The table below lists the volume per atom and Debye temperature of 10 crystals that contain tin, calculated with PET-MAD-S 1.6 in UPET. No calculation is needed for the mean atomic mass, which is fixed by the formula of each crystal.

| crystal | mean atomic mass (u) | volume per atom (Å³) | elastic Debye temperature (K) |
|---|---|---|---|
| AuSn (R-3m) | 157.8 | 23.128 | 118.57 |
| PtSn2 (fluorite) | 144.2 | 22.665 | 173.51 |
| CuAuSn (R-3m) | 126.4 | 19.116 | 162.28 |
| CdCu2SnTe4 (Aem2) | 108.6 | 30.451 | 170.97 |
| CuAg2Sn (Pmn2_1) | 99.5 | 17.255 | 200.47 |
| GeSnTeSe (P4/mmm) | 99.5 | 27.301 | 237.90 |
| Mg4Cu3AuSn4 (P-43m) | 80.0 | 20.357 | 299.40 |
| Mg2GeSnAs2P2 (C2) | 56.5 | 24.924 | 306.08 |
| TiSnC2 (P-4m2) | 47.6 | 14.629 | 453.38 |
| Si4GeSnC2 (Pm) | 41.0 | 16.189 | 520.80 |

Where a crystal has a higher Debye temperature than another, its mean atomic mass is in most cases lower. A counterexample is given by PtSn2 and CuAuSn. Although PtSn2 has the higher Debye temperature (173.51 K against 162.28 K), a higher mean atomic mass is obtained for it (144.2 u against 126.4 u). When only the 3 crystals that contain germanium are considered, the mean Debye temperature is 354.93 K. The rest average 225.51 K.